**Results for crystals that contain vanadium: formation energy, density, maximum atomic spin moment and volume per atom**

The following table presents the formation energy, density, maximum atomic spin moment and volume per atom of 15 crystals that contain vanadium, as calculated with PBE+D3(BJ) using GPAW 26.7.0.

```
crystal,structure,formation energy (eV/atom),density (g/cm³),max. spin moment of an atom (μB),volume per atom (Å³)
VW3Te4S4,P3m1,-0.518,8.49,0.63,20.2
Nb3VTe4Se4,P3m1,-0.612,7.18,0.76,22.3
VInTe4,P-6m2,-0.079,7.00,1.39,26.7
VSn2Te3Se3,P3m1,-0.255,6.56,1.47,25.6
VSbSe4,P6_3/mmc,-0.277,6.14,1.15,22.0
VSbAs2I2,P-6m2,-0.099,5.94,0.96,26.9
VSn3Se4S4,P-3m1,-0.497,5.26,1.29,22.4
VAsCl,Amm2,-0.492,5.06,1.42,17.6
ZrVSe2S2,P-3m1,-1.062,5.04,1.16,20.0
VMo3S8,P-6m2,-1.013,4.83,0.72,17.1
VAlSe2S2,Pm,-0.753,4.37,0.33,19.0
VSbS4,P6_3/mmc,-0.433,4.30,1.00,19.3
VO2,CdI2 type,-2.108,4.22,0.96,10.9
VSnS4,P3m1,-0.667,4.15,1.07,19.9
V2AsPS6,Cm,-0.575,3.44,1.74,19.3
```

The table shows a tendency for the density to increase along with the volume per atom, such that crystals with a larger volume per atom mostly have a higher density. One deviation concerns VSbAs2I2 and VW3Te4S4. The volume per atom is larger for VSbAs2I2, at 26.9 Å³ against 20.2 Å³, but the density of VSbAs2I2, 5.94 g/cm³, is lower than that of VW3Te4S4, 8.49 g/cm³. For any crystal, density follows from two quantities: the mean atomic mass and the volume per atom. Dividing the former, in u, by the latter, in Å³, and multiplying by 1.6605 gives the density in g/cm³.